**Debye temperature, longitudinal speed of sound, Young's modulus and volume per atom of crystals with the antifluorite structure**

The values in this table were calculated, not taken from elsewhere: Debye temperature, longitudinal speed of sound, Young's modulus and volume per atom for 10 crystals with the antifluorite structure, from PBEsol runs in VASP 6.6.1.

| crystal | elastic Debye temperature (K) | longitudinal speed of sound (km/s) | Young's modulus (GPa) | volume per atom (Å³) |
|---|---|---|---|---|
| Na2Te | 204.3 | 3.434 | 29 | 31.589 |
| Al2Pt | 297.0 | 4.925 | 114 | 17.080 |
| K2Se | 192.3 | 3.516 | 23 | 36.850 |
| Rh2Bi | 223.6 | 4.143 | 105 | 19.129 |
| Ca2Si | 378.2 | 6.020 | 63 | 29.791 |
| Be2C | 1682.6 | 14.481 | 512 | 6.698 |
| K2S | 240.9 | 4.248 | 26 | 32.998 |
| Be2B | 1238.4 | 12.171 | 272 | 7.885 |
| Zn2C | 510.1 | 6.088 | 211 | 11.303 |
| K2Pt | 137.0 | 2.513 | 20 | 34.959 |

There was a general tendency for a higher Young's modulus to go with a smaller volume per atom. K2Se and K2Pt did not fit this. The Young's modulus of K2Se was higher (23 GPa against 20 GPa), but its volume per atom was larger, 36.850 Å³ against 34.959 Å³. Taking only the 3 crystals that contain potassium, I got a mean volume per atom of 34.936 Å³. The others gave a mean of 17.639 Å³.